This table holds calculated band gap and electron affinity for 7 sheets that contain selenium. The method is LDA, the program SIESTA. Relaxation of the structures was done separately, with PBE+D3(BJ).

```
crystal                            form  band gap (eV)  electron affinity (eV)
ZrHfSe4                        3 layers            0.2                    5.46
ZrSe2                          5 layers            0.2                    5.54
WSe2                           2 layers            1.3                    4.07
AlAuSe2                        2 layers            0.5                    4.48
Sb2Se3                         3 layers            0.7                    4.48
HfSe2     turned 180°, Se over a hollow            0.4                    5.93
NbSeSBr2                   single layer            1.4                    3.88
```

A larger band gap tends to go with a smaller electron affinity. Compare HfSe2 with ZrHfSe4: band gap 0.4 eV against 0.2 eV, electron affinity 5.93 eV against 5.46 eV. The band gap of HfSe2 is larger, and still its electron affinity is larger.